Crystals of three elements: calculated Fermi velocity and density of states near the Fermi level

Using ABINIT, we computed the Fermi velocity and density of states near the Fermi level of 10 crystals of three elements at the AM05 level. The results are listed in the table. Structural relaxation had been carried out separately with PBEsol before the properties were computed. The mean atomic mass listed in the table is not a calculated quantity but follows directly from the chemical formula.

```json
[
  {"crystal": "Li2AlPd", "structure": "F-43m", "mean Fermi velocity (×10⁵ m/s)": 8.47, "mean atomic mass (u)": 36.8, "DOS within 0.2 eV of the Fermi level (states/eV per atom)": 0.366},
  {"crystal": "Li2GaPd", "structure": "F-43m", "mean Fermi velocity (×10⁵ m/s)": 8.62, "mean atomic mass (u)": 47.5, "DOS within 0.2 eV of the Fermi level (states/eV per atom)": 0.358},
  {"crystal": "AlNiCu2", "structure": "F-43m", "mean Fermi velocity (×10⁵ m/s)": 8.17, "mean atomic mass (u)": 53.2, "DOS within 0.2 eV of the Fermi level (states/eV per atom)": 0.397},
  {"crystal": "Li2InPd", "structure": "F-43m", "mean Fermi velocity (×10⁵ m/s)": 8.87, "mean atomic mass (u)": 58.8, "DOS within 0.2 eV of the Fermi level (states/eV per atom)": 0.369},
  {"crystal": "Li2PdSb", "structure": "F-43m", "mean Fermi velocity (×10⁵ m/s)": 8.16, "mean atomic mass (u)": 60.5, "DOS within 0.2 eV of the Fermi level (states/eV per atom)": 0.307},
  {"crystal": "KTiSe2", "structure": "R3m", "mean Fermi velocity (×10⁵ m/s)": 2.37, "mean atomic mass (u)": 61.2, "DOS within 0.2 eV of the Fermi level (states/eV per atom)": 0.581},
  {"crystal": "AlCu2Mo", "structure": "F-43m", "mean Fermi velocity (×10⁵ m/s)": 1.99, "mean atomic mass (u)": 62.5, "DOS within 0.2 eV of the Fermi level (states/eV per atom)": 1.142},
  {"crystal": "VWN2", "structure": "P-3m1", "mean Fermi velocity (×10⁵ m/s)": 5.04, "mean atomic mass (u)": 65.7, "DOS within 0.2 eV of the Fermi level (states/eV per atom)": 0.481},
  {"crystal": "InAgO", "structure": "P4/mmm", "mean Fermi velocity (×10⁵ m/s)": 6.46, "mean atomic mass (u)": 79.6, "DOS within 0.2 eV of the Fermi level (states/eV per atom)": 0.184},
  {"crystal": "TaInS2", "structure": "P-6m2", "mean Fermi velocity (×10⁵ m/s)": 5.09, "mean atomic mass (u)": 90.0, "DOS within 0.2 eV of the Fermi level (states/eV per atom)": 0.312}
]
```

- The highest Fermi velocity in the table belongs to Li2InPd (8.87 ×10⁵ m/s) and the lowest Fermi velocity to AlCu2Mo (1.99 ×10⁵ m/s).
- The mean atomic mass and the Fermi velocity are inversely correlated: where the mean atomic mass is higher, the Fermi velocity is usually lower.
- For InAgO and KTiSe2 the trend is reversed: InAgO has the higher mean atomic mass of the two (79.6 u against 61.2 u), while its Fermi velocity is higher (6.46 ×10⁵ m/s against 2.37 ×10⁵ m/s).
- TaInS2 and AlCu2Mo provide another counterexample, since TaInS2 combines the higher mean atomic mass of the two (90.0 u vs. 62.5 u) with a Fermi velocity that is higher than that of AlCu2Mo (5.09 ×10⁵ m/s vs. 1.99 ×10⁵ m/s).